The table below lists the elastic constant C44, Debye temperature, bulk modulus and density of 10 crystals of three elements, calculated with PET-MAD-S 1.6 in UPET.

\begin{tabular}{lrrrrr}
\hline
crystal & structure & C44 (GPa) & elastic Debye temperature (K) & bulk modulus (GPa) & density (g/cm³) \\
\hline
LaZnHg2 & Heusler & 2.69 & 78 & 67.97 & 10.71 \\
InAg2Au & P-3m1 & 34.58 & 172 & 83.36 & 11.65 \\
CdAg2Au & P-3m1 & 22.78 & 178 & 90.34 & 12.01 \\
Hf2AlCu & Heusler & 51.99 & 191 & 117.87 & 10.56 \\
CsPbF3 & cubic perovskite & 8.97 & 200 & 43.25 & 5.85 \\
YAgGe & P-62m & 57.55 & 315 & 83.73 & 7.22 \\
GaAlAs2 & P-4m2 & 51.86 & 348 & 66.58 & 4.47 \\
MgAgF3 & cubic perovskite & 36.19 & 418 & 89.78 & 5.27 \\
SrMoO3 & cubic perovskite & 63.11 & 508 & 172.55 & 6.14 \\
Zr3Nb2C5 & I4/mmm & 140.39 & 696 & 233.19 & 7.04 \\
\hline
\end{tabular}

- The density is highest for CdAg2Au and lowest for GaAlAs2, with values of 12.01 g/cm³ and 4.47 g/cm³.
- Crystals with a higher Debye temperature mostly have a lower density.
- Zr3Nb2C5 goes against this trend. Its Debye temperature is higher than that of GaAlAs2, 696 K against 348 K. Yet its density is higher, 7.04 g/cm³ against 4.47 g/cm³.